Calculated mean nearest-neighbour distance, band gap and density for crystals of space group Cmc2_1

The table holds calculated mean nearest-neighbour distance, band gap and density for 17 crystals of space group Cmc2_1. All runs used PBEsol in VASP 6.6.1.

```
crystal,mean nearest-neighbour distance (Å),band gap (eV),density (g/cm³)
Al3As2P,2.399,1.698,3.3
Ti3N2O3,1.921,1.749,4.0
BaMo2Se2O11,1.797,2.421,4.5
MnSe,2.460,1.313,4.8
La2Ti2O7,1.973,2.781,5.9
La3AlO6,2.060,4.187,5.9
La2Zr2O7,2.117,3.702,5.9
Ba2InSbTe5,2.984,0.554,6.0
YTaO4,1.997,3.543,7.1
BaPb2Sb2,3.094,0.000,7.6
MoSbP,2.493,0.000,7.9
La2Hf2O7,2.103,3.970,7.9
GePb3C2,2.366,0.000,9.1
ZrWMoN3,2.170,0.000,10.8
WAs2,2.467,0.000,11.0
NiPt3Si4,2.365,0.000,11.1
Pt4Si3Ge,2.432,0.000,12.8
```

On the whole, a larger band gap mostly comes with a smaller mean nearest-neighbour distance here. MnSe and ZrWMoN3 do not fit the tendency. With 1.313 eV against 0.000 eV, MnSe has the larger band gap, while its mean nearest-neighbour distance of 2.460 Å is larger than the 2.170 Å of ZrWMoN3. Down the group, the mean nearest-neighbour distance goes up and down rather than steadily: La2Ti2O7 1.973 Å, La2Zr2O7 2.117 Å, La2Hf2O7 2.103 Å. The mean nearest-neighbour distance is largest for BaPb2Sb2 and smallest for BaMo2Se2O11, at 3.094 Å and 1.797 Å respectively.

As is usual for PBEsol, the calculated band gaps are likely smaller than measured values.